**Calculated outward shift of the neighbours, maximum shift of a host atom and density of states near the Fermi level of point defects in crystals that contain tin**

This table covers 9 point defects in crystals that contain tin. For each one it gives the outward shift of the neighbours, maximum shift of a host atom and density of states near the Fermi level. We calculated these with PBE+D3(BJ), using GPAW.

\begin{tabular}{lrrrrr}
\hline
crystal & crystal structure & defect & mean outward shift of neighbours (Å) & max. shift of a host atom (Å) & DOS within 0.4 eV of the Fermi level (states/eV per atom) \\
\hline
SnTeS & P3m1 & Te-on-S antisite (site 1 of 2), cell of 24 atoms & 0.06 & 0.143 & 0.38 \\
TiSnSe4 & P2/m & Ti vacancy, cell of 23 atoms & -0.15 & 0.678 & 0.29 \\
NbSnSe4 & P-3m1 & Se vacancy (next to 3 Sn), cell of 23 atoms & -0.05 & 0.541 & 0.41 \\
Sn2TeS3 & P3m1 & S vacancy (site 2 of 3), cell of 23 atoms & -0.16 & 0.356 & 0.33 \\
CuSn3O4 & P4mm & O vacancy (next to 2 Cu), cell of 31 atoms & -0.18 & 0.182 & 0.17 \\
TiSn3Se8 & P2/m & Sn vacancy (site 2 of 2), cell of 23 atoms & -0.20 & 0.826 & 0.31 \\
ReSnS4 & P-6m2 & S vacancy (next to 3 Sn), cell of 23 atoms & -0.06 & 0.163 & 0.49 \\
TiSnS4 & P2/m & S-on-Sn antisite, cell of 24 atoms & -0.09 & 0.211 & 0.13 \\
TaSnSe4 & P2/m & Sn vacancy, cell of 23 atoms & -0.07 & 0.211 & 0.38 \\
\hline
\end{tabular}

In most cases, a larger outward shift of the neighbours goes with a higher density of states near the Fermi level. There may be exceptions. Compare the S-on-Sn antisite in TiSnS4 with the Sn vacancy in TiSn3Se8. The outward shift of the neighbours is larger for the S-on-Sn antisite in TiSnS4 (−0.09 Å) than for the Sn vacancy in TiSn3Se8 (−0.20 Å). But the density of states near the Fermi level of the S-on-Sn antisite in TiSnS4 (0.13 states/eV per atom) is lower than that of the Sn vacancy in TiSn3Se8 (0.31 states/eV per atom). The same happens with the Te-on-S antisite in SnTeS and the S vacancy in ReSnS4. The Te-on-S antisite in SnTeS has a larger outward shift of the neighbours than the S vacancy in ReSnS4, 0.06 Å compared with −0.06 Å. Its density of states near the Fermi level is lower, though: 0.38 states/eV per atom compared with 0.49 states/eV per atom. 3 crystals in the table contain titanium. Their mean density of states near the Fermi level is 0.24 states/eV per atom. The other crystals have a mean density of states near the Fermi level of 0.36 states/eV per atom.